### Table of densities of states near the Fermi level for crystals that contain oxygen

For 13 crystals that contain oxygen, the densities of states near the Fermi level were calculated with HSE06 using the unnamed code. The values are given below. Geometries were taken from a previous relaxation with r2SCAN. The mean atomic mass in the table is not a result of the calculations but follows directly from the formula.

| crystal | structure | mean atomic mass (u) | DOS within 0.2 eV of the Fermi level (states/eV per atom) |
|---|---|---|---|
| ZrO | P-62m | 54 | 0.018 |
| Ba2CuO3 | Immm | 64 | 0.087 |
| SrCu2O3 | Cmmm | 44 | 0.216 |
| CaPdS2O | Cmcm | 45 | 0.264 |
| Ba2MoO4 | I4/mmm | 62 | 0.278 |
| SrPdS2O | Cmcm | 55 | 0.308 |
| BaPdS2O | Cmcm | 65 | 0.318 |
| CuAuO2 | R-3m | 73 | 0.331 |
| Sc2AsO | R-3m | 45 | 0.343 |
| YWO4 | Cmmm | 56 | 0.348 |
| IrO2 | rutile | 75 | 0.386 |
| Ti6NO2 | P-31m | 37 | 0.471 |
| Sr2AlO4 | I4/mmm | 38 | 0.811 |

In terms of density of states near the Fermi level, Sr2AlO4 comes out on top with 0.811 states/eV per atom, and ZrO at the bottom with 0.018 states/eV per atom. The values of density of states near the Fermi level show no clear dependence on mean atomic mass here. The series CaPdS2O 0.264 states/eV per atom, SrPdS2O 0.308 states/eV per atom, BaPdS2O 0.318 states/eV per atom differs only in one element, taken from successive rows of the same group. The density of states near the Fermi level rises steadily along it.